Maximum shift of a host atom, density of states near the Fermi level, defect formation energy and outward shift of the neighbours of point defects in crystals that contain magnesium: calculated values

I ran PBE calculations in the unnamed code for 8 point defects in crystals that contain magnesium, and the table gives their maximum shift of a host atom, density of states near the Fermi level, defect formation energy and outward shift of the neighbours.

| crystal | crystal structure | defect | max. shift of a host atom (Å) | DOS within 0.4 eV of the Fermi level (states/eV per atom) | defect formation energy (eV) | mean outward shift of neighbours (Å) |
|---|---|---|---|---|---|---|
| La6MgIn | Cm | La vacancy (site 5 of 6), cell of 23 atoms | 0.187 | 1.39 | 1.369 | 0.0 |
| Mg6Zn2BN | P4/mmm | Zn vacancy, cell of 39 atoms | 0.158 | 0.38 | 0.338 | 0.1 |
| Mg3ZnIn2 | P-62m | In vacancy, cell of 35 atoms | 0.139 | 0.41 | 0.519 | −0.1 |
| MgAlAu2 | P6_3/mmc | Au-on-Al antisite, cell of 32 atoms | 0.131 | 0.24 | 0.807 | 0.1 |
| MgNi4S8 | R-3m | Ni vacancy (site 2 of 2), cell of 25 atoms | 0.121 | 0.54 | 1.931 | 0.0 |
| CaMgHf2P4 | P4/mmm | Mg-on-Hf antisite, cell of 64 atoms | 0.121 | 0.29 | 2.188 | 0.1 |
| La4Mg3Zn | Im-3m | Mg vacancy, cell of 31 atoms | 0.086 | 1.09 | 0.988 | −0.1 |
| Li2Mg | Cmcm | Li-on-Mg antisite, cell of 36 atoms | 0.070 | 0.49 | −0.025 | 0.0 |

Of the crystals in the table, the La vacancy in La6MgIn has the highest density of states near the Fermi level, at 1.39 states/eV per atom, and the Au-on-Al antisite in MgAlAu2 has the lowest density of states near the Fermi level, at 0.24 states/eV per atom. Where the outward shift of the neighbours is larger, the density of states near the Fermi level is mostly lower. The tendency does not hold for the La vacancy in La6MgIn and the In vacancy in Mg3ZnIn2. With 0.0 Å against −0.1 Å, the La vacancy in La6MgIn has the larger outward shift of the neighbours, but its density of states near the Fermi level, 1.39 states/eV per atom, is higher than that of the In vacancy in Mg3ZnIn2, 0.41 states/eV per atom.

I treat the defects as neutral and give their energies for atoms exchanged with the pure elements.